**Mean nearest-neighbour distance and net spin moment per atom of crystals that contain tellurium**

For 17 crystals that contain tellurium, we calculated the mean nearest-neighbour distance and net spin moment per atom with LDA in CP2K 2026.2, and the results are collected in the table below. Some of these crystals exist only on paper, and calculations of this kind cannot tell whether all of them can be made.

```
crystal         structure  mean nearest-neighbour distance (Å)  net moment per atom (μB)
Cr2Te3                R-3                               2.6751                      0.02
MgTiGe2Te5           P3m1                               2.7746                      0.00
TlFe3Te3           P6_3/m                               2.6597                      0.88
MnBi2Te2S2            R3m                               2.7795                      0.71
MnCoTe       half-Heusler                               2.4900                      1.33
MnCdTeSe              R3m                               2.5987                      1.25
CrCuTe2             P-4m2                               2.5459                      0.75
MnHgTe2               R3m                               2.6992                      1.23
MnCdTe2               R3m                               2.7027                      1.25
VTe2            CdI2 type                               2.6584                      0.21
CrSnTe3               R-3                               2.7223                      0.60
MgMnTeSe             Pmm2                               2.5426                      0.00
Mn5HgTe4Se2          P3m1                               2.5904                      2.04
FeTe2           CdI2 type                               2.5541                      0.42
MnPTe3               C2/m                               2.4889                      0.00
MnSbTe3              C2/m                               2.7048                      0.00
MnAsTe3              C2/m                               2.6105                      0.00
```

MnCdTe2 and MnSbTe3 have nearly the same mean nearest-neighbour distance (2.7027 Å and 2.7048 Å) but clearly different net spin moments per atom (1.25 μB and 0.00 μB). The mean nearest-neighbour distance and the net spin moment per atom do not appear to be related in any systematic way here. The 3 crystals that contain selenium have a mean net spin moment per atom of 1.10 μB, compared with 0.53 μB for the rest.